Calculated volume per atom and Debye temperature for crystals that contain tin

The table below lists 7 crystals that contain tin. For each crystal it gives the volume per atom and Debye temperature. All values were calculated with PET-OMat-S in UPET 0.3.1.

\begin{tabular}{lrrr}
\hline
crystal & structure & volume per atom (Å³) & elastic Debye temperature (K) \\
\hline
Ca2SnPI3 & P4/mmm & 34.537 & 203.01 \\
Cd2Sn2As3P & C2 & 28.706 & 230.24 \\
WSnS4 & Imma & 23.709 & 246.21 \\
Ge2SnAs & Pmm2 & 22.060 & 242.50 \\
Sc3SnB & Pm-3m & 20.190 & 479.79 \\
V3Co3Si2GeSn & Pm & 14.349 & 405.32 \\
SnC3 & P-4m2 & 10.392 & 607.57 \\
\hline
\end{tabular}

The Debye temperature and the volume per atom tend to move in opposite directions. Where the Debye temperature is higher, the volume per atom is usually smaller. A few crystals may not follow this. Not every crystal follows this trend. Compare WSnS4 with Ge2SnAs. WSnS4 has the higher Debye temperature of the two, 246.21 K against 242.50 K. Yet its volume per atom is larger, 23.709 Å³ against 22.060 Å³. Let us start with the Debye temperature. SnC3 has the highest Debye temperature in the table, at 607.57 K. Ca2SnPI3 has the lowest, at 203.01 K.